### Table: Poisson's ratio, bulk modulus and band gap of crystals of three elements

Here are Poisson's ratio, bulk modulus and band gap for 10 crystals of three elements. None of these are measured. They were calculated with LDA in SIESTA 5.4.2.

| crystal | structure | Poisson's ratio | bulk modulus (GPa) | band gap (eV) |
|---|---|---|---|---|
| Cd2HgF6 | P-3m1 | 0.3841 | 132.3 | 1.98 |
| Cu4BrCl3 | P-43m | 0.4330 | 68.8 | 1.05 |
| Li3BrCl2 | I4/mmm | 0.2110 | 36.2 | 5.90 |
| Pd2NCl | P-4m2 | 0.4343 | 135.6 | 0.00 |
| Ge2Bi2Se5 | P-3m1 | 0.2315 | 53.3 | 0.17 |
| GaAlSb2 | P-4m2 | 0.2613 | 56.1 | 0.48 |
| Na4H3I | Pm-3m | 0.2344 | 21.3 | 2.76 |
| TiNbMo2 | C2/m | 0.3685 | 221.7 | 0.00 |
| MgBe3O4 | Pm | 0.2978 | 192.3 | 5.63 |
| ReSeS | R3m | 0.2575 | 58.9 | 0.00 |

There is a tendency here. A higher Poisson's ratio mostly means a higher bulk modulus. The tendency does not hold for Cu4BrCl3 and MgBe3O4. The Poisson's ratio is 0.4330 for Cu4BrCl3 and 0.2978 for MgBe3O4. The bulk modulus is 68.8 GPa for Cu4BrCl3 and 192.3 GPa for MgBe3O4, so lower for Cu4BrCl3. The Poisson's ratio ranges from 0.2110 for Li3BrCl2 to 0.4343 for Pd2NCl.